The table lists the maximum gap near the Fermi level, outward shift of the neighbours and maximum shift of a host atom of 9 point defects in crystals that contain nitrogen, calculated with PBE in Quantum ESPRESSO.

| crystal | crystal structure | defect | max. gap near the Fermi level (eV) | mean outward shift of neighbours (Å) | max. shift of a host atom (Å) |
|---|---|---|---|---|---|
| YSc6InN8 | Cmmm | In-on-Sc antisite (site 2 of 3), cell of 32 atoms | 0.65 | 0.061 | 0.06 |
| GaIn3N4 | Pm | N vacancy (site 3 of 8), cell of 31 atoms | 0.54 | 0.067 | 0.30 |
| YSc2InN4 | C2/m | Sc-on-Y antisite, cell of 32 atoms | 0.99 | −0.077 | 0.08 |
| B2PN | R3m | B vacancy (next to 3 N and 1 P), cell of 27 atoms | 0.35 | 0.238 | 0.40 |
| Si5GeN8 | R-3m | Ge-on-Si antisite (6-fold site), cell of 28 atoms | 2.18 | 0.061 | 0.07 |
| Sc2Al3In3N8 | Cm | In-on-Al antisite (site 3 of 3), cell of 32 atoms | 1.53 | 0.199 | 0.21 |
| Hf5SiN8 | F-43m | Si-on-N antisite (next to 4 Hf), cell of 28 atoms | 0.32 | 0.400 | 1.19 |
| Sn3N4 | Fd-3m | N vacancy, cell of 27 atoms | 0.28 | 0.004 | 0.15 |
| TaNO | P2_1/c | O vacancy, cell of 23 atoms | 1.33 | 0.024 | 0.12 |

- The Si-on-N antisite in Hf5SiN8 has the largest maximum shift of a host atom in the table (1.19 Å). The smallest maximum shift of a host atom is found for the In-on-Sc antisite in YSc6InN8 (0.06 Å).
- As a rule, a larger maximum shift of a host atom goes with a larger outward shift of the neighbours, though not in every case.
- The N vacancy in Sn3N4 and the In-on-Sc antisite in YSc6InN8 run against this tendency. Although the maximum shift of a host atom of the N vacancy in Sn3N4 is larger, 0.15 Å as against 0.06 Å, its outward shift of the neighbours (0.004 Å) is smaller than that of the In-on-Sc antisite in YSc6InN8 (0.061 Å).